Crystals of space group I4/mcm: volume per atom and formation energy

What follows is a table of 11 crystals of space group I4/mcm together with their volume per atom and formation energy. The values are not measured but calculated, using PET-OMat-S as implemented in UPET.

```
crystal  volume per atom (Å³)  formation energy (eV/atom)
MnCo2                   11.14                       0.315
FeSb2                   20.01                       0.154
FeGe2                   14.56                      -0.061
VSb2                    20.39                      -0.064
RuSn2                   20.09                      -0.132
Ni2B                     8.74                      -0.285
InSe                    28.92                      -0.459
NaInTe2                 32.34                      -0.590
KGe2Br5                 32.57                      -0.998
KSn2Br5                 33.89                      -1.172
KPb2Br5                 33.89                      -1.273
```

The volume per atom broadly moves against the formation energy, so that crystals whose formation energy is higher tend to have a volume per atom that is smaller. The tendency does not hold everywhere. Compared with Ni2B, FeSb2 has the higher formation energy (0.154 eV/atom against -0.285 eV/atom) but a volume per atom that is larger, 20.01 Å³ against 8.74 Å³. A mean volume per atom of 33.45 Å³ is found for the 3 crystals that contain potassium, and of 19.52 Å³ for the rest.